Computed outward shift of the neighbours, defect formation energy and maximum shift of a host atom for point defects in crystals that contain rhodium

We calculated the outward shift of the neighbours, defect formation energy and maximum shift of a host atom of 9 point defects in crystals that contain rhodium with PET-OMat-S, using UPET, and list them in the following table.

```
crystal,crystal structure,defect,mean outward shift of neighbours (Å),defect formation energy (eV),max. shift of a host atom (Å)
CaRh2,cubic Laves,"Rh vacancy, cell of 23 atoms",0.06,0.9,0.092
RhB,NiAs type,"B vacancy, cell of 31 atoms",0.00,0.9,0.056
AlRh3,P6_3/mmc,"Rh vacancy, cell of 23 atoms",-0.03,1.5,0.076
Al2CoRh,P4/mmm,"Rh-on-Co antisite, cell of 32 atoms",0.04,-0.9,0.043
Rh6GePb,P-6m2,"Rh vacancy (site 1 of 2), cell of 23 atoms",-0.03,0.8,0.108
Al3Rh,Cu3Au type,"Rh vacancy, cell of 31 atoms",0.02,2.5,0.023
NiRhAs,P4/nmm,"Ni vacancy, cell of 23 atoms",-0.04,0.4,0.065
TiMnRh2,Heusler,"Rh vacancy, cell of 31 atoms",-0.07,1.8,0.080
Rh2P,antifluorite,"Rh-on-P antisite, cell of 24 atoms",0.08,2.5,0.083
```

The Rh vacancy in Rh6GePb has the largest maximum shift of a host atom (0.108 Å) and the Rh vacancy in Al3Rh the smallest maximum shift of a host atom (0.023 Å). No clear trend connects defect formation energy with maximum shift of a host atom in this set. For the 3 crystals that contain aluminium, the mean maximum shift of a host atom comes to 0.047 Å. The other crystals average 0.081 Å.